For 12 crystals of space group P2_1/c, the Young's modulus and maximum zone-centre phonon frequency without LO shift were calculated with MACE-MPA-0 using MACE. The results are collected in the following table.

```
crystal    Young's modulus (GPa)  max. phonon at Γ, no LO shift (cm⁻¹)
MnIrS4                    260.73                                   377
TaIrO4                    245.43                                   678
ScNbO4                    239.67                                   750
MgSc2ZrO6                 198.52                                   672
La2MgZrO6                 172.66                                   641
NbRuO4                    167.42                                   691
CaLa2ZrO6                 149.17                                   622
CaLa2NbO6                 118.72                                   562
BaSc2ZrO6                 102.59                                   788
TaPO                      101.60                                   420
Zn3N2O8                    81.81                                   948
ZnAg2O2                    32.02                                   544
```

For the crystals considered here, the maximum zone-centre phonon frequency without LO shift and the Young's modulus vary largely independently of each other. The maximum zone-centre phonon frequency without LO shift ranges from 377 cm⁻¹ for MnIrS4 to 948 cm⁻¹ for Zn3N2O8.